# Calculated maximum atomic spin moment, density of states near the Fermi level and mean nearest-neighbour distance of films that contain iron

Using the unnamed code at the PBE level, we have calculated the maximum atomic spin moment, density of states near the Fermi level and mean nearest-neighbour distance of 11 films that contain iron. The results are collected in the table below.

```
crystal          crystal structure                    film  max. spin moment of an atom (μB)  DOS within 0.2 eV of the Fermi level (states/eV per atom)  mean nearest-neighbour distance (Å)
MnFeB8(110)                   P2/m                   5.0 Å                               0.5                                                      0.206                                1.720
FeNiB2(100)                  I-4m2                   4.4 Å                               2.0                                                      0.603                                1.920
KFe2As2(101)                I4/mmm                   3.6 Å                               2.1                                                      0.663                                2.536
FeCoNi2Si4(110)                  –  9 Å, Fe at the surface                               1.4                                                      0.719                                2.326
Fe4Co(110)                    I4/m                   9.0 Å                               2.9                                                      0.771                                2.433
Fe3Co2(0001)                     –  8 Å, Co at the surface                               2.7                                                      0.868                                2.366
Fe2CoNi(100)                  Imm2                   6.2 Å                               2.9                                                      0.910                                2.421
FeCoPd2(110)                  Pmmm                   6.6 Å                               3.2                                                      0.993                                2.596
FeNi(110)                   P4/mmm                   5.2 Å                               3.0                                                      1.028                                2.482
Fe2Co5(100)                   C2/m                  11.8 Å                               2.9                                                      1.109                                2.435
MnFeNi(110)                   I4mm                   6.9 Å                               3.6                                                      1.158                                2.407
```

Values of the maximum atomic spin moment range from 0.5 μB for MnFeB8(110) to 3.6 μB for MnFeNi(110). In broad terms, the maximum atomic spin moment tends to be larger where the density of states near the Fermi level is higher. Comparing Fe2Co5(100) with FeCoPd2(110) illustrates a departure from the trend. With a density of states near the Fermi level of 1.109 states/eV per atom against 0.993 states/eV per atom, Fe2Co5(100) might be expected to follow the pattern, yet its maximum atomic spin moment of 2.9 μB is smaller than the 3.2 μB found for FeCoPd2(110).